**A table of Grüneisen parameter, Poisson's ratio and density for crystals that contain aluminium**

In the following table, 11 crystals that contain aluminium are compared by their Grüneisen parameter, Poisson's ratio and density, each value calculated with PET-OMAD-S in UPET.

| crystal | Grüneisen parameter at 300 K | Poisson's ratio | density (g/cm³) |
|---|---|---|---|
| GaAl3As4 (Pm) | 0.450 | 0.2803 | 4.088 |
| AlInP2 (R3m) | 0.516 | 0.2992 | 3.706 |
| Ta2AlB6 (R-3m) | 1.722 | 0.2238 | 9.410 |
| Al2GaSbAs2 (I-4m2) | 0.461 | 0.2688 | 4.403 |
| Al3Ni (P-6m2) | 2.794 | 0.3496 | 4.086 |
| Al8Ru3Os (Immm) | 1.697 | 0.2339 | 7.168 |
| AlBAsN (R3m) | 0.709 | 0.2507 | 4.257 |
| ScAlGa2N4 (Cmmm) | 2.068 | 0.2379 | 5.779 |
| Sc2AlNi3 (P-3m1) | 1.866 | 0.3408 | 5.779 |
| Al2CuAgS4 (I-4) | 0.753 | 0.3608 | 3.800 |
| Ti3Al (Cu3Au type) | 1.287 | 0.3109 | 4.398 |

Where the density is higher, the Poisson's ratio is mostly lower. Compared with AlBAsN, Sc2AlNi3 has the higher density (5.779 g/cm³ against 4.257 g/cm³). Even so, its Poisson's ratio is higher: 0.3408 against 0.2507. With 0.3608, Al2CuAgS4 shows the highest Poisson's ratio of the set, whereas Ta2AlB6, at 0.2238, shows the lowest Poisson's ratio. Close in density (4.088 g/cm³ and 4.086 g/cm³), the crystals GaAl3As4 and Al3Ni are far apart in Poisson's ratio, at 0.2803 and 0.3496.